## Band gap and effective hole mass for crystals of space group Amm2

We calculated the band gap and effective hole mass of 8 crystals of space group Amm2 with PBE, using GPAW. The values are collected below. All calculations start from structures relaxed with PBEsol.

```
crystal    band gap (eV)  hole mass (mₑ)
Li4Si2PN3           0.63            0.90
BaHf2PbO6           3.72            1.62
Na4CrSO8            2.76            4.00
BaZr2PbO6           3.49            1.43
AlGa3P4             1.59            0.24
SrCaTi2O6           2.14            1.25
In4AsP3             0.36            0.09
Hf3SnO8             3.08            1.49
```

Across the table the band gap ranges from 0.36 eV for In4AsP3 to 3.72 eV for BaHf2PbO6. Sorting by effective hole mass roughly sorts by band gap too: a larger effective hole mass mostly goes with a larger band gap. Compare Na4CrSO8 and BaZr2PbO6: the effective hole mass of Na4CrSO8 is larger (4.00 mₑ against 1.43 mₑ), while its band gap of 2.76 eV is smaller than the 3.49 eV of BaZr2PbO6. Crystals that contain phosphorus (3 of them) average 0.86 eV in band gap, compared with 3.04 eV for the remaining entries. Band gaps from PBE typically underestimate the measured ones.